We calculated the densities of states near the Fermi level of 9 crystals of space group P-6m2 with LDA, running the calculations in SIESTA 5.4.2. The table gathers the results. The structures used here were relaxed beforehand with PBE, another method. Unlike the other values, the mean atomic mass is simply worked out from the formula of each crystal.

```
crystal     DOS within 0.2 eV of the Fermi level (states/eV per atom)  mean atomic mass (u)
Hg6AsP                                                            0.3                 163.7
Cd3Sn3B2C2                                                        0.3                  73.9
BaSrV2O6                                                          0.5                  42.3
PdPtRu2Si2                                                        0.7                  93.3
Zr4AlCdC2                                                         0.6                  66.0
Al5Co3Rh2                                                         0.9                  51.8
Sc2TaBiN4                                                         0.3                  67.0
Co4WMo3                                                           1.1                  88.4
Ni4WMo3                                                           1.0                  88.3
```

If you look for a link between density of states near the Fermi level and mean atomic mass here, you will not find a clear one.